The mean nearest-neighbour distance and minimum direct gap of 7 crystals of four elements were calculated with LDA in GPAW and are listed below.

\begin{tabular}{lrrr}
\hline
crystal & structure & mean nearest-neighbour distance (Å) & minimum direct gap (eV) \\
\hline
TlBiTeSe & R3m & 3.024 & 0.156 \\
Mg6ZnCdSe8 & Cmmm & 2.677 & 0.185 \\
Ge3TeSeS & P3m1 & 2.674 & 0.290 \\
MgCdSeS & R3m & 2.466 & 1.558 \\
Al2InAsP2 & I-4m2 & 2.404 & 1.652 \\
LuBi2IO4 & P4/mmm & 2.387 & 1.865 \\
KLaTi2O6 & P4/mmm & 2.073 & 2.033 \\
\hline
\end{tabular}

Without exception, the order by minimum direct gap is the order by mean nearest-neighbour distance reversed.